Numerical results for crystals that contain antimony: bulk modulus and maximum zone-centre phonon frequency without LO shift

This table contains 12 crystals that contain antimony. For each, the bulk modulus and maximum zone-centre phonon frequency without LO shift were calculated with PET-OMat-S+D3(BJ) in UPET.

```
crystal,bulk modulus (GPa),"max. phonon at Γ, no LO shift (cm⁻¹)"
GaAlSb2 (Cm),50.2,327
IrSbTe (Pca2_1),138.6,213
Al2InSbP2 (Imm2),66.8,433
InSb (zinc blende),38.9,168
MnBiSbTe4 (R3m),38.1,166
Na2SbNO6 (R32),25.0,1331
Sb2TeSeS (C2/m),30.7,215
BiSbS2I2 (Pmn2_1),21.7,310
BiSb3Se6 (R3m),40.8,209
BiSb3Te3S3 (R3m),31.8,224
InSbTe2S (R3m),38.5,214
Al3B2SbAs4 (Cm),79.5,666
```

In this set, the bulk modulus does not follow the maximum zone-centre phonon frequency without LO shift in any clear way.